A computational survey of band gaps in crystals of three elements

This table collects G0W0@PBE results for the band gaps of 16 crystals of three elements. I performed the calculations with ABINIT. For the crystal structures, I relied on a prior relaxation performed with r2SCAN. The mean atomic mass is taken from the formula of each crystal and does not come from the computations.

| crystal | band gap (eV) | mean atomic mass (u) |
|---|---|---|
| SrSnO3 (cubic perovskite) | 2.924 | 50.87 |
| SrTiO3 (cubic perovskite) | 3.268 | 36.70 |
| PbTiO3 (cubic perovskite) | 2.840 | 60.61 |
| RbPbBr3 (cubic perovskite) | 2.645 | 106.48 |
| AlBP2 (P-4m2) | 1.506 | 24.93 |
| PbTiO3 (P4mm) | 3.374 | 60.61 |
| KTaO3 (cubic perovskite) | 3.391 | 53.61 |
| BaTiO3 (cubic perovskite) | 3.001 | 46.64 |
| CaTiO3 (cubic perovskite) | 3.349 | 27.19 |
| KMgP (P4/nmm) | 2.340 | 31.46 |
| KNbO3 (R3m) | 3.643 | 36.00 |
| Mg2CdN2 (P-3m1) | 0.983 | 37.81 |
| AgPO3 (R3m) | 3.477 | 37.37 |
| TaAlO4 (P-4m2) | 4.721 | 45.32 |
| SnPbO3 (cubic perovskite) | 2.681 | 74.78 |
| KNbSe3 (R3m) | 0.977 | 73.78 |

Within this table, the band gap and the mean atomic mass appear to be unrelated. I find a similar band gap for PbTiO3 (P4mm) and CaTiO3, 3.374 eV against 3.349 eV, while the mean atomic mass separates them clearly, 60.61 u against 27.19 u.